## Net spin moment per atom, density of states near the Fermi level and degree of spin polarisation near the Fermi level for a set of crystals that contain rhodium

Listed here are 8 crystals that contain rhodium together with their net spin moment per atom, density of states near the Fermi level and degree of spin polarisation near the Fermi level, each obtained from an r2SCAN calculation in the unnamed code.

```
crystal,structure,net moment per atom (μB),DOS within 0.2 eV of the Fermi level (states/eV per atom),degree of spin polarisation (%)
Ni2Rh7,P-31m,0.48,1.302,5.41
Cu2PtRh,P4/mmm,0.36,0.901,66.78
Co3Rh,Cu3Au type,1.73,0.783,58.99
MnRhSb,half-Heusler,1.23,0.585,3.83
CaRh2O6,P-31m,0.44,0.467,96.88
MnZnNiRh,Pmmm,1.14,0.359,11.21
MnRh2Ge,Heusler,1.25,0.298,70.93
MnRhP4,P2/m,0.08,0.253,18.09
```

At 1.302 states/eV per atom, the density of states near the Fermi level of Ni2Rh7 is the highest listed here. The lowest value, 0.253 states/eV per atom, is that of MnRhP4. No clear connection between the degree of spin polarisation near the Fermi level and the density of states near the Fermi level can be seen among these crystals. The 4 crystals that contain manganese have a mean density of states near the Fermi level of 0.374 states/eV per atom, and the others one of 0.863 states/eV per atom.